### Table of transverse speed of sound, Young's modulus and bulk modulus for crystals that contain molybdenum

This report covers 14 crystals that contain molybdenum. Their transverse speed of sound, Young's modulus and bulk modulus were obtained from MACE-MPA-0 calculations carried out with MACE 0.3.16.

```
crystal	structure	transverse speed of sound (km/s)	Young's modulus (GPa)	bulk modulus (GPa)
AlMoN2	Pmma	4.704	375.9	311.84
TiMo3N4	P2/m	4.556	441.5	371.97
WMo3N4	Fdd2	4.416	551.3	421.10
Mo3Si4Ge2	C2	4.409	344.7	220.82
Nb7MoN8	Pmm2	4.207	373.5	296.10
Ru3Mo	Cu3Au type	3.824	421.5	290.79
FeMoSi2	P2_1	3.668	228.4	171.62
ReWMo2As4P4	P1	3.132	216.9	158.19
TiMo2	cubic Laves	3.012	193.9	207.23
NbMo	Cmmm	2.850	206.8	250.41
TiCo4Mo	F-43m	2.677	165.0	174.72
Zr2V3W4Mo	Cmm2	2.478	197.7	246.44
ReW6Mo	P-4m2	2.240	245.4	308.05
MoPb2	P6_422	1.572	81.1	71.34
```

The highest Young's modulus belongs to WMo3N4 (551.3 GPa), the lowest Young's modulus to MoPb2 (81.1 GPa). If you compare two crystals from the table, the one with the higher Young's modulus usually also has the higher transverse speed of sound. The tendency does not hold for ReW6Mo and TiMo2. The Young's modulus of ReW6Mo is higher, 245.4 GPa compared with 193.9 GPa, but its transverse speed of sound, 2.240 km/s, is lower than that of TiMo2, 3.012 km/s. We see the same kind of deviation for WMo3N4 relative to AlMoN2. Its Young's modulus is higher (551.3 GPa, compared with 375.9 GPa for AlMoN2), and still its transverse speed of sound is lower, at 4.416 km/s as opposed to 4.704 km/s.